Listed are 11 crystals that contain barium with their band gap and volume per atom, all calculated with rSCAN as implemented in GPAW 26.7.0.

| crystal | structure | band gap (eV) | volume per atom (Å³) |
|---|---|---|---|
| BaPbO3 | cubic perovskite | 0.00 | 15.7 |
| Ba2Cu2AsP | P-6m2 | 0.00 | 24.4 |
| BaCu2S2 | I4/mmm | 0.69 | 19.2 |
| BaTiO3 | cubic perovskite | 2.13 | 12.8 |
| BaS | rock salt | 2.49 | 33.3 |
| Ba2MgWO6 | Fm-3m | 3.31 | 13.4 |
| Ba2ScTaO6 | Fm-3m | 3.58 | 14.0 |
| BaCaScTaO6 | F-43m | 3.64 | 13.4 |
| BaZrO3 | cubic perovskite | 3.70 | 14.8 |
| BaCl2 | fluorite | 6.01 | 33.1 |
| BaF2 | fluorite | 7.33 | 19.9 |

Knowing the volume per atom of a crystal here says little about its band gap. BaS and BaCl2 have nearly the same volume per atom (33.3 Å³ and 33.1 Å³) but clearly different band gaps (2.49 eV and 6.01 eV).